In the following table, 8 crystals that contain selenium are compared by their c/a ratio, density and shortest interatomic distance. These values come from calculations with PBE+D3(BJ) in the unnamed code.

```
crystal                c/a  density (g/cm³)  shortest distance (Å)
Bi2Se3 (tetradymite)  6.86             7.71                   2.86
SnSe2 (CdI2 type)     1.56             5.99                   2.73
TiSe2 (CdI2 type)     1.69             5.55                   2.54
WSe2 (2H-MoS2 type)   3.90             9.53                   2.53
MoSe2 (2H-MoS2 type)  3.88             7.12                   2.53
InSe (P6_3/mmc)       4.16             5.45                   2.66
PtSe2 (2H-MoS2 type)  3.07             9.68                   2.56
ZrSe2 (CdI2 type)     1.61             5.68                   2.68
```

For this set of crystals, the c/a ratio does not follow the density in any obvious way. Of the crystals in the table, Bi2Se3 has the largest c/a ratio, at 6.86, and SnSe2 has the smallest c/a ratio, at 1.56. TiSe2 and InSe have nearly the same density (5.55 g/cm³ and 5.45 g/cm³), but their c/a ratio is clearly different, 1.69 for TiSe2 and 4.16 for InSe.